### Calculated net spin moment per atom and density of states near the Fermi level of films with (11-20) faces

For 9 films with (11-20) faces, the net spin moment per atom and density of states near the Fermi level were calculated with LDA using VASP, and the results are given in the table. Prior to these calculations, the structures were relaxed with PBEsol.

```
crystal         crystal structure   film  net moment per atom (μB)  DOS within 0.2 eV of the Fermi level (states/eV per atom)
Cr2SbTe(11-20)              P-6m2  8.0 Å                       1.5                                                       0.63
CoNi(11-20)               WC type  6.1 Å                       1.2                                                       1.49
CoPt(11-20)               WC type  9.4 Å                       1.1                                                       1.39
ZnCrTe2(11-20)               R-3m  3.9 Å                       1.0                                                       0.42
Ni(11-20)                     hcp  3.7 Å                       0.7                                                       1.83
CrPtTe2(11-20)              P-3m1  4.2 Å                       0.6                                                       0.53
Co3Si2(11-20)               P-6m2  5.6 Å                       0.3                                                       1.13
Al2Co(11-20)            CdI2 type  5.5 Å                       0.2                                                       0.94
V2C(11-20)              CdI2 type  7.2 Å                       0.1                                                       0.77
```

For the crystals considered here, density of states near the Fermi level and net spin moment per atom vary largely independently of each other. The highest density of states near the Fermi level in the table is found for Ni(11-20) (1.83 states/eV per atom), and the lowest density of states near the Fermi level for ZnCrTe2(11-20) (0.42 states/eV per atom). A mean density of states near the Fermi level of 0.53 states/eV per atom is obtained for the 3 crystals that contain tellurium, and one of 1.26 states/eV per atom for the rest.